# Computed values: maximum atomic spin moment and gap between filled and empty levels of germanium vacancies

Each row is one of 11 germanium vacancies. The maximum atomic spin moment and gap between filled and empty levels come from calculations with PBE. The program was CP2K 2026.2. The structures were relaxed beforehand with PBEsol.

```
crystal	crystal structure	defect	max. spin moment of an atom (μB)	gap between filled and empty levels (eV)
SiGe3	P3m1	Ge vacancy (site 8 of 9), cell of 47 atoms	0.0	0.00
Si5Ge6Sn	P3m1	Ge vacancy (site 5 of 6), cell of 35 atoms	0.0	0.00
MgGeO3	R32	Ge vacancy, cell of 39 atoms	0.6	0.00
ZrHfTiGeO8	I-4	Ge vacancy, cell of 59 atoms	0.7	0.55
Ge3N4	I-43d	Ge vacancy, cell of 27 atoms	0.8	0.20
ZrHfGe2O8	I-4	Ge vacancy (site 2 of 2), cell of 23 atoms	0.8	0.43
Si2GeO6	C2	Ge vacancy, cell of 35 atoms	0.9	0.34
Si3Ge3N8	Pm	Ge vacancy (site 1 of 3), cell of 27 atoms	0.9	0.00
SiGe5N8	Cc	Ge vacancy (site 5 of 5), cell of 27 atoms	1.0	0.04
Ge3Sn3N8	Pm	Ge vacancy (site 1 of 3), cell of 27 atoms	1.1	0.06
GeSnC2	–	Ge vacancy, sheet, cell of 31 atoms	1.2	0.00
```

For the 4 crystals that contain oxygen, the gap between filled and empty levels averages 0.33 eV. For all the others it averages 0.04 eV. Sorting by maximum atomic spin moment does not sort by gap between filled and empty levels. In this set they seem unrelated.